Calculations with r2SCAN+D3(BJ) in VASP 6.6.1 gave the density of states near the Fermi level, change in volume per atom and distance to the site's neighbours of the 14 point defects in crystals that contain molybdenum in this table.

| crystal | crystal structure | defect | DOS within 0.4 eV of the Fermi level (states/eV per atom) | change in volume (%) | mean distance to neighbours (Å) |
|---|---|---|---|---|---|
| TiMoTe2Se2 | P3m1 | Bi-doped, cell of 24 atoms | 0.383 | 1.3 | 2.8838 |
| ReMo3S8 | Pmm2 | 12.5% As | 0.013 | 1.2 | 2.5495 |
| TaMoSe4 | P-3m1 | I-doped, cell of 36 atoms | 0.304 | 1.0 | 2.8123 |
| TiMoSe4 | P-6m2 | Ta-doped, cell of 24 atoms | 0.383 | 1.0 | 2.5743 |
| TaMoSe3S | P3m1 | As-doped, cell of 24 atoms | 0.343 | 0.8 | 2.5516 |
| TiMo3Te8 | Pm | 12.5% Bi | 0.511 | 0.8 | 2.9135 |
| TaMo3Se8 | P-6m2 | 3.12% Bi | 0.287 | 0.7 | 2.8777 |
| TiMoS4 | P-6m2 | 11.1% Nb | 0.270 | 0.1 | 2.4316 |
| MoTeS | Pm | 25% Bi | 0.436 | −0.3 | 2.8538 |
| NbMo3Se8 | P-6m2 | S-doped, cell of 36 atoms | 0.217 | −0.5 | 2.4114 |
| NbMoSe4 | P-6m2 | 6.25% Cl | 0.265 | −0.6 | 2.5724 |
| WMo3Te8 | Pm | Sb-doped, cell of 24 atoms | 0.301 | −2.4 | 2.7419 |
| W3MoTe6S2 | Pm | 16.7% Cl | 0.243 | −2.9 | 2.6835 |
| TaMo3S8 | P-6m2 | 12.5% N | 0.060 | −4.5 | 2.0379 |

Where the density of states near the Fermi level is higher, the distance to the site's neighbours tends to be larger as well. Compare Ta-doped TiMoSe4 and TaMo3Se8 with 3.12% Bi: Ta-doped TiMoSe4 has the higher density of states near the Fermi level (0.383 states/eV per atom, 0.287 states/eV per atom), but the smaller distance to the site's neighbours (2.5743 Å, 2.8777 Å). Another exception follows from As-doped TaMoSe3S and W3MoTe6S2 with 16.7% Cl. Although As-doped TaMoSe3S has a higher density of states near the Fermi level (0.343 states/eV per atom, against 0.243 states/eV per atom for W3MoTe6S2 with 16.7% Cl), its distance to the site's neighbours is smaller: 2.5516 Å against 2.6835 Å. Of these, TiMo3Te8 with 12.5% Bi has the highest density of states near the Fermi level (0.511 states/eV per atom) and ReMo3S8 with 12.5% As the lowest density of states near the Fermi level (0.013 states/eV per atom).